We ran PBE0 calculations in PySCF on 11 crystals that contain aluminium, and the table shows the resulting minimum direct gaps. Structure relaxation was done separately with PBE before the calculations shown here. The mean atomic mass in the table was not calculated but simply worked out from each formula.

```
crystal    structure  minimum direct gap (eV)  mean atomic mass (u)
AlB3P4         P-43m                      2.6                  22.9
Al4SbAs2P       Amm2                      2.2                  51.3
Al3SbAsP        P3m1                      1.9                  51.4
AlInAsP         Pmm2                      2.3                  61.9
Al2SbAs         P3m1                      1.5                  62.7
Al2SbAs        P-4m2                      2.6                  62.7
AlBSb2         P-4m2                      1.3                  70.3
AlIn2As2P      I-4m2                      1.7                  72.9
AlInAs2        P-4m2                      1.8                  72.9
AlInSbP         Pmm2                      1.4                  73.6
AlInSbAs         R3m                      1.0                  84.6
```

As a rule of thumb for this table, a larger minimum direct gap goes along with a lower mean atomic mass, though not in every case. The tendency does not hold for Al2SbAs (P-4m2) and Al4SbAs2P. Although the minimum direct gap of Al2SbAs (P-4m2) is larger (2.6 eV against 2.2 eV), its mean atomic mass is higher than that of Al4SbAs2P (62.7 u against 51.3 u).